### A table of elastic constant C33, lattice thermal conductivity at 300 K and transverse speed of sound for crystals that contain indium

Here are the elastic constant C33, lattice thermal conductivity at 300 K and transverse speed of sound I calculated for 6 crystals that contain indium, using PET-MAD-S 1.6+D3(BJ) as implemented in UPET 0.3.1.

| crystal | structure | C33 (GPa) | lattice thermal conductivity at 300 K (W/(m K)) | transverse speed of sound (km/s) |
|---|---|---|---|---|
| InAsS4 | I-4 | 35.45 | 2.9 | 1.885 |
| In6As5P | P3m1 | 117.53 | 21.0 | 2.197 |
| InP | wurtzite | 131.52 | 65.9 | 2.488 |
| Ga3In2N5 | I-4m2 | 239.15 | 78.9 | 3.540 |
| ScInO3 | R32 | 248.97 | 11.9 | 3.690 |
| AlInO3 | R32 | 314.94 | 10.2 | 4.078 |

Sorted by elastic constant C33, the crystals come out in exactly the same order as when sorted by transverse speed of sound, without a single exception. The highest elastic constant C33 belongs to AlInO3 and the lowest elastic constant C33 belongs to InAsS4, with values of 314.94 GPa and 35.45 GPa.